The table below lists the mean nearest-neighbour distance and band gap of 8 crystals that contain calcium, all calculated with SCAN in VASP 6.6.1.

\begin{tabular}{lrrr}
\hline
crystal & structure & mean nearest-neighbour distance (Å) & band gap (eV) \\
\hline
SrCa3 & Cu3Au type & 4.011 & 0.000 \\
Ca6SiSnN2 & Fm-3m & 2.616 & 0.000 \\
Ca6SiBiN2 & Fm-3m & 2.616 & 0.000 \\
CaGe2 & I4/mmm & 2.538 & 0.000 \\
CaFe2As2 & I4/mmm & 2.443 & 0.000 \\
CaSi2 & I4/mmm & 2.434 & 0.000 \\
Ca2TiPbO6 & Fm-3m & 2.129 & 2.360 \\
CaC2 & I4/mmm & 1.693 & 1.658 \\
\hline
\end{tabular}

The mean nearest-neighbour distance spans from 1.693 Å for CaC2 up to 4.011 Å for SrCa3. As a rule, though not without exceptions, a crystal with a larger band gap in this table has a smaller mean nearest-neighbour distance. An exception to this trend shows up with Ca2TiPbO6 and CaC2. Although Ca2TiPbO6 has the larger band gap of the two (2.360 eV against 1.658 eV), its mean nearest-neighbour distance is larger, at 2.129 Å against 1.693 Å. A clean group trend shows up in CaC2 1.693 Å, CaSi2 2.434 Å, CaGe2 2.538 Å. As one element moves down its group, the mean nearest-neighbour distance goes up each time.